For 8 crystals of space group P6_3/mmc, the minimum direct gap, maximum zone-centre phonon frequency without LO shift, mean nearest-neighbour distance and elastic constant C12 given here were computed with rev-vdW-DF2, using VASP 6.6.1.

```
crystal  minimum direct gap (eV)  max. phonon at Γ, no LO shift (cm⁻¹)  mean nearest-neighbour distance (Å)  C12 (GPa)
WTe2                         1.0                                239.28                                 2.74         26
MoTe2                        1.0                                284.54                                 2.73         31
WSe2                         1.5                                300.11                                 2.55         38
MoSe2                        1.4                                343.97                                 2.54         42
WS2                          1.8                                430.38                                 2.42         54
MoS2                         1.7                                461.69                                 2.41         56
GaP                          0.8                                437.34                                 2.26         97
BP                           0.8                                961.49                                 1.85        113
```

At 113 GPa, the elastic constant C12 of BP is the highest listed, whereas that of WTe2, at 26 GPa, is the lowest. Here the elastic constant C12 and the mean nearest-neighbour distance give exactly reversed orderings, with no crystal out of place.